### Results for sheets that contain chlorine: ionisation energy, band gap and electron affinity

The table below lists the ionisation energy, band gap and electron affinity of 8 sheets that contain chlorine, which we calculate with HSE06@PBE in GPAW. The calculations start from crystal structures relaxed with PBE+D3(BJ).

```
crystal                            form  ionisation energy (eV)  band gap (eV)  electron affinity (eV)
CdBiClO2                       2 layers                     7.9          4.067                   3.864
MgCdCl4                    single layer                     8.9          5.581                   3.281
Li2ReCl6                       2 layers                     7.4          2.825                   4.625
Mg2Br3Cl                   single layer                     8.1          6.116                   2.007
CaCl2     parallel, Cl over a deeper Cl                     9.0          7.237                   1.795
BeCl2                          4 layers                     8.5          7.225                   1.247
Re3Se4Cl                       2 layers                     6.7          1.753                   4.904
AlClO                          3 layers                     8.9          7.296                   1.595
```

Crystals with a higher ionisation energy tend to have a larger band gap as well, though the relation is not strict. Compared with BeCl2, MgCdCl4 has a higher ionisation energy, 8.9 eV against 8.5 eV, but a band gap that is smaller, 5.581 eV against 7.225 eV.